## Computed density, Poisson's ratio and volume per atom for crystals of space group R3m that contain sulfur

The table lists the density, Poisson's ratio and volume per atom of 9 crystals of space group R3m that contain sulfur, calculated with PBE+D3(BJ) in GPAW. The mean atomic mass column derives from the formula of each crystal, not from the calculations.

| crystal | mean atomic mass (u) | density (g/cm³) | Poisson's ratio | volume per atom (Å³) |
|---|---|---|---|---|
| MoS2 | 53.4 | 5.163 | 0.20 | 17.161 |
| WS2 | 82.7 | 7.910 | 0.20 | 17.351 |
| ReSeS | 99.1 | 9.240 | 0.25 | 17.806 |
| CeZrS2O2 | 54.6 | 5.007 | 0.32 | 18.098 |
| MoSeS | 69.0 | 6.271 | 0.21 | 18.269 |
| TaS2 | 81.7 | 7.253 | 0.25 | 18.702 |
| GaInS2 | 62.2 | 4.362 | 0.25 | 23.666 |
| GaInSeS | 73.9 | 4.867 | 0.27 | 25.212 |
| Sb2TeSeS | 96.4 | 6.000 | 0.24 | 26.687 |

The density ranges from 4.362 g/cm³ for GaInS2 to 9.240 g/cm³ for ReSeS. Where the mean atomic mass is higher, the density is mostly higher too. The tendency does not hold between GaInS2 and MoS2: the mean atomic mass is 62.2 u for GaInS2 and 53.4 u for MoS2, but the density is 4.362 g/cm³ for GaInS2 and 5.163 g/cm³ for MoS2, so GaInS2 has the lower density. Although GaInS2 has the heavier atoms, it has the lower density. The reason is the volume per atom: 23.666 Å³ for GaInS2 against 17.161 Å³ for MoS2. The extra room more than offsets the extra mass.